### Worked example: volume per atom and Debye temperature of crystals of space group Cmm2

For this exercise we calculated the volume per atom and Debye temperature of 19 crystals of space group Cmm2 with MACE-MPA-0, using MACE, and collected the results in the table. Unlike the other values, the mean atomic mass needs no calculation beyond the formula.

| crystal | mean atomic mass (u) | volume per atom (Å³) | elastic Debye temperature (K) |
|---|---|---|---|
| Ti2Cr2CN3 | 32 | 8.78 | 727 |
| SiGeSn2O8 | 39 | 10.62 | 657 |
| Mg2Sb3AsO12 | 38 | 11.14 | 618 |
| HfTi2NbO8 | 41 | 11.73 | 541 |
| HfGeSn2O8 | 51 | 11.82 | 533 |
| ScHf2NbO8 | 52 | 12.53 | 523 |
| HfTiNb2O8 | 45 | 12.06 | 502 |
| Hf2VMoO8 | 53 | 12.13 | 482 |
| Hf2VRuO8 | 53 | 11.76 | 475 |
| Hf2NbIrO8 | 64 | 12.31 | 433 |
| MnCoF4 | 32 | 13.32 | 407 |
| Li4Mg2SiSn | 28 | 17.64 | 399 |
| TaWMo2 | 139 | 16.42 | 380 |
| Al7CoCu4Ir4 | 79 | 13.47 | 372 |
| Ta2ReW3 | 183 | 16.58 | 327 |
| Ga2In2AsP3 | 67 | 24.42 | 306 |
| Hf2TiNbS8 | 63 | 21.38 | 303 |
| Zn3CdSe2S2 | 66 | 23.38 | 265 |
| Cu2Ag2SO | 65 | 19.37 | 108 |

Crystals with a larger volume per atom mostly have a lower Debye temperature, although this is a tendency rather than a strict rule. ScHf2NbO8 and Hf2VRuO8 go against this. The volume per atom is larger for ScHf2NbO8 (12.53 Å³) than for Hf2VRuO8 (11.76 Å³), whereas the Debye temperature of ScHf2NbO8, 523 K, is higher than that of Hf2VRuO8, 475 K.